The effective hole mass and band gap of crystals that contain nitrogen

I ran LDA calculations in CP2K 2026.2 for 11 crystals that contain nitrogen, and the table below gives the effective hole mass and band gap that came out of them. I should add that the structures used here had already been relaxed with PBEsol.

| crystal | hole mass (mₑ) | band gap (eV) |
|---|---|---|
| BN (zinc blende) | 0.52 | 4.443 |
| Al4InN5 (Immm) | 1.58 | 2.854 |
| ScAlGa2N4 (P-42m) | 1.59 | 2.547 |
| B2PN (Cm) | 0.49 | 1.960 |
| ScInN2 (R-3m) | 0.40 | 1.778 |
| YAlGaN3 (Imm2) | 0.45 | 1.496 |
| B3PN2 (Cm) | 0.65 | 1.169 |
| Sc3AlN4 (P-6m2) | 0.37 | 0.872 |
| Sc3InN4 (R-3m) | 0.39 | 0.546 |
| YScInN3 (I4mm) | 0.38 | 0.506 |
| Sc3Al2N5 (C2/m) | 0.42 | 0.444 |

The effective hole mass follows the band gap fairly well, in the sense that crystals whose band gap is larger mostly have a larger effective hole mass too. An example that does not follow the pattern is Sc3AlN4, whose band gap of 0.872 eV exceeds the 0.444 eV of Sc3Al2N5, while the effective hole mass of Sc3AlN4 (0.37 mₑ) is smaller than that of Sc3Al2N5 (0.42 mₑ).